The band gap and electron affinity of films with (10-11) faces

Using PBEsol in Quantum ESPRESSO 7.5, the band gap and electron affinity were calculated for 14 films with (10-11) faces, and these values make up the table below.

```
crystal          crystal structure                    film  band gap (eV)  electron affinity (eV)
ZrGe2O6(10-11)                   –  12 Å, O at the surface          3.184                   3.932
Li2ZrN2(10-11)               P-3m1                  10.0 Å          1.234                   2.297
NaNbO3(10-11)                  R-3                  13.3 Å          3.855                   2.687
SrSb2O6(10-11)               P-31m                  10.5 Å          2.192                   4.736
GaSiO3(10-11)                P-31m                  10.1 Å          3.215                   3.752
Li2SnN2(10-11)               P-3m1                   7.5 Å          0.859                   2.131
TeS2(10-11)                      –  10 Å, S at the surface          0.310                   5.092
AlGaO3(10-11)                  R-3                   8.1 Å          2.777                   4.500
Si(10-11)                 P6_3/mmc        10.3 Å, H-capped          0.728                   3.856
SiGe3(10-11)                  R-3m         3.4 Å, H-capped          2.026                   3.122
BaCd2Sb2(10-11)              P-3m1                  11.0 Å          0.502                   3.298
CdTiO3(10-11)                  R-3                  13.0 Å          2.741                   3.523
SrCd2As2(10-11)              P-3m1                   6.8 Å          0.685                   3.220
C(10-11)                       R-3        10.2 Å, H-capped          2.923                   1.008
```

At 3.855 eV, the band gap of NaNbO3(10-11) is the largest in the table, whereas TeS2(10-11) has the smallest band gap, with 0.310 eV. In this table, the electron affinity and the band gap do not seem to be related in any clear way.